### Overview of the calculated densities of states near the Fermi level of crystals that contain vanadium

Calculations with PBE, carried out in GPAW 26.7.0, provided the densities of states near the Fermi level of the 9 crystals that contain vanadium given in the table. Mean atomic masses were obtained from the chemical formulas rather than from the calculations.

| crystal | structure | DOS within 0.2 eV of the Fermi level (states/eV per atom) | mean atomic mass (u) |
|---|---|---|---|
| VCo2Si6 | P-3m1 | 0.39 | 37.48 |
| VBrO2 | P4/mmm | 0.24 | 40.71 |
| NbVN2 | P6_3/mmc | 0.30 | 42.97 |
| V3IrO6 | R3m | 0.62 | 44.10 |
| Ta2NbV2C5 | Imm2 | 0.46 | 61.67 |
| VWN2 | Imm2 | 0.53 | 65.70 |
| VFe2Sn | Heusler | 1.05 | 70.34 |
| VPtSi | P-62m | 0.56 | 91.37 |
| VAlBi | P3_112 | 0.61 | 95.63 |

In general, a higher mean atomic mass is accompanied by a higher density of states near the Fermi level. Counter to this tendency, the density of states near the Fermi level of VWN2 (0.53 states/eV per atom) is lower than that of V3IrO6 (0.62 states/eV per atom), even though the mean atomic mass of VWN2 is higher (65.70 u vs 44.10 u). A further exception is found for VAlBi and VFe2Sn: VAlBi has the higher mean atomic mass of the two (95.63 u against 70.34 u), yet its density of states near the Fermi level (0.61 states/eV per atom) is lower than that of VFe2Sn (1.05 states/eV per atom).